The table below lists mean nearest-neighbour distance and formation energy for 12 crystals that contain aluminium, calculated with r2SCAN in VASP 6.6.1.

| crystal | structure | mean nearest-neighbour distance (Å) | formation energy (eV/atom) |
|---|---|---|---|
| AlInCu2O4 | C2/m | 1.893 | -1.7812 |
| CaHfAl2O6 | I-42m | 1.946 | -3.3932 |
| Sc3Al3Ga2N8 | P3m1 | 1.952 | -1.4344 |
| Sc3AlInN5 | R3m | 2.208 | -1.5352 |
| Al4SbAs2N | Pmm2 | 2.310 | -0.4519 |
| AlGa3Cd2S8 | C2 | 2.312 | -0.9284 |
| AlIn6As5N2 | Cm | 2.353 | -0.2406 |
| AlAgSe2 | Amm2 | 2.434 | -0.5879 |
| AlGa2In5Sb5P3 | Pm | 2.575 | -0.2452 |
| Al6Ni2CuPt3 | Cmmm | 2.580 | -0.7815 |
| ScTaAlAs | Pmmn | 2.629 | -0.4217 |
| Zr3Al | P6_3/mmc | 3.015 | -0.3102 |

The data show that a larger mean nearest-neighbour distance is usually found alongside a higher formation energy. One departure from this concerns AlIn6As5N2 and Al6Ni2CuPt3. Although the formation energy of AlIn6As5N2 is higher, at -0.2406 eV/atom against -0.7815 eV/atom, its mean nearest-neighbour distance is smaller, at 2.353 Å against 2.580 Å.